# Results for crystals that contain tellurium: formation energy and minimum direct gap

The following table gives the formation energy and minimum direct gap of 8 crystals that contain tellurium. Every value in it was calculated with r2SCAN in GPAW.

| crystal | structure | formation energy (eV/atom) | minimum direct gap (eV) |
|---|---|---|---|
| K2TeOF4 | Cmcm | -2.472 | 5.487 |
| Cd4Te2SeS | P-42m | -0.649 | 0.911 |
| CdHg5Te6 | P1 | -0.232 | 1.012 |
| Mg4HgTe5 | I-4 | -0.887 | 2.235 |
| Ge3Sb2Te3S3 | Cm | -0.091 | 0.671 |
| Pb3TeSeS | P3m1 | -0.604 | 0.781 |
| Zn8TeSe3S4 | P3m1 | -0.860 | 0.766 |
| TiTeH2O6 | R-3 | -1.491 | 2.974 |

As a rough rule, the larger the minimum direct gap, the lower the formation energy, with some exceptions. Not every pair fits. For CdHg5Te6 and Zn8TeSe3S4 the minimum direct gap is 1.012 eV and 0.766 eV, the formation energy -0.232 eV/atom and -0.860 eV/atom, so CdHg5Te6 has the higher formation energy in spite of its larger minimum direct gap. Of the crystals in the table, 4 contain sulfur. Their mean formation energy is -0.551 eV/atom, against -1.270 eV/atom for the remaining ones. The formation energy ranges from -2.472 eV/atom for K2TeOF4 up to -0.091 eV/atom for Ge3Sb2Te3S3.